**Calculated maximum gap near the Fermi level and distance to the site's neighbours for point defects in crystals that contain hafnium**

Listed are 18 point defects in crystals that contain hafnium with their maximum gap near the Fermi level and distance to the site's neighbours, as calculated with r2SCAN in the unnamed code.

\begin{tabular}{lrrrr}
\hline
crystal & crystal structure & defect & max. gap near the Fermi level (eV) & mean distance to neighbours (Å) \\
\hline
BaSrHf2O6 & Imm2 & 16.7\% F & 4.46 & 2.236 \\
HfSnO4 & Pmma & 12.5\% N & 1.55 & 2.029 \\
Hf3TiO8 & P-43m & Sb-doped, cell of 48 atoms & 2.96 & 2.017 \\
La4Zr3HfO14 & R-3m & F-doped, cell of 44 atoms & 2.95 & 2.255 \\
Zr3HfO8 & I-42m & Nb-doped, cell of 48 atoms & 3.36 & 2.004 \\
ZrHfO4 & P-4m2 & 25\% Y & 4.69 & 2.292 \\
HfO2 & P4\_2/nmc & Bi-doped, cell of 48 atoms & 3.61 & 2.175 \\
SrHfTiPbO6 & Pmm2 & Zr-doped, cell of 40 atoms & 2.81 & 2.087 \\
HfNF & half-Heusler & Y-doped, cell of 48 atoms & 4.19 & 2.322 \\
HfSi5C6 & Pm & B-doped, cell of 24 atoms & 0.96 & 1.992 \\
HfNb3O6 & R-3 & Zr-doped, cell of 40 atoms & 1.26 & 2.107 \\
HfSi2N4 & Cc & 12.5\% O & 1.79 & 1.735 \\
ZrHfTi2O8 & Cmm2 & 25\% V & 0.86 & 1.957 \\
HfTiPb2O6 & I4mm & Cu-doped, cell of 40 atoms & 1.50 & 2.438 \\
Hf3N4 & I-43d & Y-doped, cell of 28 atoms & 1.47 & 2.411 \\
Hf2SiGeO8 & I-4 & Sb-doped, cell of 60 atoms & 3.31 & 1.971 \\
Hf2AlPt2Sb & I-42d & Y-doped, cell of 24 atoms & 1.06 & 3.032 \\
ZrHf3O8 & Amm2 & Y-doped, cell of 24 atoms & 3.88 & 2.280 \\
\hline
\end{tabular}

The maximum gap near the Fermi level is largest for ZrHfO4 with 25% Y, at 4.69 eV, and smallest for ZrHfTi2O8 with 25% V, at 0.86 eV. The distance to the site's neighbours varies without clear regard to the maximum gap near the Fermi level.